### Calculated minimum direct gaps of crystals that contain iodine

I used VASP with HSE06 to calculate the minimum direct gaps for 11 crystals that contain iodine. The table gives the values I obtained. The atomic positions and cell shapes come from a relaxation that I had done before with r2SCAN. The column with the mean atomic mass only depends on the formula, so it is not a calculated result.

```
crystal                    mean atomic mass (u)  minimum direct gap (eV)
KI (rock salt)                               83                      5.0
CsMnI3 (P6_3/mmc)                           114                      4.0
KIO3 (R3m)                                   43                      3.6
LaI3 (Fm-3m)                                130                      2.4
CsPbI3 (Pnma)                               144                      3.3
TlPbI3 (cubic perovskite)                   158                      1.9
CsPbIBr2 (P4/mmm)                           125                      2.0
RbIO3 (R3m)                                  52                      3.9
Na2IBr (P4/mmm)                              63                      4.9
TlAgI2 (I4/mcm)                             142                      2.2
CsCaIBr2 (P4/mmm)                            92                      5.5
```

At the top of the range for minimum direct gap is CsCaIBr2 with 5.5 eV, and at the bottom is TlPbI3 with 1.9 eV. The mean atomic mass and the minimum direct gap mostly move in opposite directions: when the mean atomic mass is higher, the minimum direct gap is usually smaller. For CsCaIBr2 and KIO3, the relation is reversed. The mean atomic mass of CsCaIBr2 is higher (92 u against 43 u), but its minimum direct gap is larger (5.5 eV against 3.6 eV). CsPbI3 and CsPbIBr2 also do not follow the pattern. With 144 u, CsPbI3 has the higher mean atomic mass of the two (CsPbIBr2 has 125 u), but its minimum direct gap is larger: 3.3 eV for CsPbI3 and 2.0 eV for CsPbIBr2. I split the table into the 3 crystals that contain lead and the rest. The first group has a mean minimum direct gap of 2.4 eV, the second one of 3.9 eV.